Below are the calculated density and band gap of 15 crystals of space group P2_1/m. All values were obtained with rVV10 in the unnamed plane-wave code.

```
crystal	density (g/cm³)	band gap (eV)
GeH9C3Cl	1.7	5.085
SnH9C3Cl	2.1	4.313
SnH9C3I	2.6	3.455
PbH9C3Cl	2.9	3.316
TiS3	3.1	0.319
ZrS3	3.6	1.161
CrMoO6	4.1	1.415
AgCNO	4.1	2.813
Ge2TeS	4.9	0.251
MoTeO6	5.2	0.000
GeSnTe	5.3	0.000
ZrSe3	5.5	0.157
ZnCuO2	5.8	0.000
NbMoTe4	7.2	0.000
WMoTe4	8.1	0.000
```

In most cases, a higher density goes with a smaller band gap. AgCNO and TiS3 run against this tendency: AgCNO has the higher density (4.1 g/cm³ against 3.1 g/cm³), yet its band gap is larger (2.813 eV against 0.319 eV). Some of these crystals exist only on paper, and calculations of this type do not tell whether all of them can be made.